Calculations with r2SCAN, run in GPAW 26.7.0, provide the minimum direct gap and formation energy of the 15 crystals that contain germanium listed below. The mean atomic mass given in the table is derived from the composition rather than from the calculations.

| crystal | structure | minimum direct gap (eV) | mean atomic mass (u) | formation energy (eV/atom) |
|---|---|---|---|---|
| Os2Ge3 | P-4c2 | 1.008 | 119.7 | −0.07 |
| CsGeI3 | P4/mbm | 0.591 | 117.2 | −1.06 |
| GeTe | rock salt | 0.153 | 100.1 | 0.00 |
| Ge7Te6Se | R3 | 0.868 | 96.6 | −0.05 |
| MgAg2GeSe4 | I-42m | 0.576 | 78.6 | −0.53 |
| SiGe2Sn | Pmm2 | 0.271 | 73.0 | 0.09 |
| SiGe9 | Imm2 | 0.679 | 68.2 | 0.00 |
| Si2Ge3Sn | I-4m2 | 0.424 | 65.5 | 0.07 |
| Cu2GeTeS2 | Imm2 | 0.466 | 65.2 | −0.32 |
| Si5Ge2PbC4 | R3 | 0.482 | 45.1 | 0.34 |
| Zr3Ge3N8 | R3 | 2.726 | 43.1 | −0.77 |
| Zr3GeO8 | Amm2 | 3.318 | 39.5 | −3.14 |
| SiGeSn2O8 | C2/m | 2.272 | 38.8 | −2.01 |
| ZrGeO4 | I4_1/a | 4.682 | 38.0 | −2.80 |
| Ti2SiGeO8 | C2/m | 1.592 | 27.0 | −2.76 |

As a rule, those crystals whose formation energy is higher have a minimum direct gap that is smaller. Not every pair follows the trend. SiGe9, whose formation energy is higher than that of Cu2GeTeS2 (0.00 eV/atom versus −0.32 eV/atom), has a minimum direct gap of 0.679 eV, which is larger than the 0.466 eV found for Cu2GeTeS2.

ZrGeO4 and Ti2SiGeO8 have nearly the same formation energy, −2.80 eV/atom and −2.76 eV/atom, yet their minimum direct gaps differ clearly, at 4.682 eV and 1.592 eV. Those 3 crystals in the table that contain zirconium average 3.575 eV in minimum direct gap, while the others average 0.782 eV.